## Maximum atomic spin moment and band gap of selected crystals of space group R-3m

The table lists the maximum atomic spin moment and band gap of 11 crystals of space group R-3m, calculated at the HSE06 level with the unnamed plane-wave code. All calculations were performed on structures previously relaxed at the PBEsol level.

\begin{tabular}{lrr}
\hline
crystal & max. spin moment of an atom (μB) & band gap (eV) \\
\hline
Ni & 1.046 & 0.00 \\
NbCrN2 & 2.289 & 0.00 \\
NaNiO2 & 1.153 & 0.00 \\
Nb3Co4Ag & 1.658 & 0.00 \\
K4MoPbCl12 & 1.385 & 0.00 \\
Rb4MoPbCl12 & 1.388 & 0.00 \\
Cs4MoPbCl12 & 1.388 & 0.00 \\
LiGdSe2 & 7.003 & 1.80 \\
KCrS2 & 2.864 & 2.61 \\
MnO & 4.209 & 3.07 \\
NiO & 1.666 & 4.65 \\
\hline
\end{tabular}

With some exceptions, the crystals with a larger maximum atomic spin moment also show a larger band gap. One departure from the trend concerns LiGdSe2 and NiO: the maximum atomic spin moment of LiGdSe2 is larger (7.003 μB versus 1.666 μB), yet its band gap (1.80 eV) is smaller than that of NiO (4.65 eV). The largest maximum atomic spin moment in the table, 7.003 μB, belongs to LiGdSe2, and the smallest, 1.046 μB, to Ni.